The table below lists the surface energy, work function and mean nearest-neighbour distance of 12 films that contain nitrogen. All values were calculated with PBE in SIESTA 5.4.2.

| crystal | crystal structure | film | surface energy (J/m²) | work function (eV) | mean nearest-neighbour distance (Å) |
|---|---|---|---|---|---|
| WN(10-10) | wurtzite | 5.0 Å | 1.159 | 4.865 | 1.93 |
| ZnSnN2(11-20) | P-6m2 | 3.7 Å | 0.959 | 4.377 | 2.07 |
| MoN(11-20) | WC type | 10.1 Å | 2.009 | 4.043 | 2.14 |
| TaVN2(100) | Imm2 | 8.5 Å | 3.243 | 3.857 | 2.08 |
| WMoN(110) | I4_1md | 6.0 Å | 2.821 | 3.832 | 2.02 |
| Ti4C3N(11-20) | R-3m | 4.6 Å | 3.652 | 3.590 | 2.11 |
| HfTi3N4(010) | C2/m | 6.1 Å | 2.824 | 2.954 | 2.03 |
| HfTiN(100) | Cmmm | 10.4 Å | 2.223 | 2.948 | 2.13 |
| TiN(001) | rock salt | 19.1 Å | 1.386 | 2.753 | 2.09 |
| ZrN(10-10) | NiAs type | 5.5 Å | 2.107 | 2.674 | 2.21 |
| Ca2N(11-20) | R-3m | 5.3 Å | 1.078 | 1.302 | 2.25 |
| Sr2N(11-20) | R-3m | 5.8 Å | 0.858 | 0.893 | 2.40 |

A larger mean nearest-neighbour distance is, for the most part, accompanied by a smaller work function. One deviation concerns MoN(11-20) and HfTi3N4(010). The mean nearest-neighbour distance is larger for MoN(11-20), at 2.14 Å against 2.03 Å, but the work function of MoN(11-20), 4.043 eV, is larger than that of HfTi3N4(010), 2.954 eV. The values of the work function span the interval between 0.893 eV, found for Sr2N(11-20), and 4.865 eV, found for WN(10-10).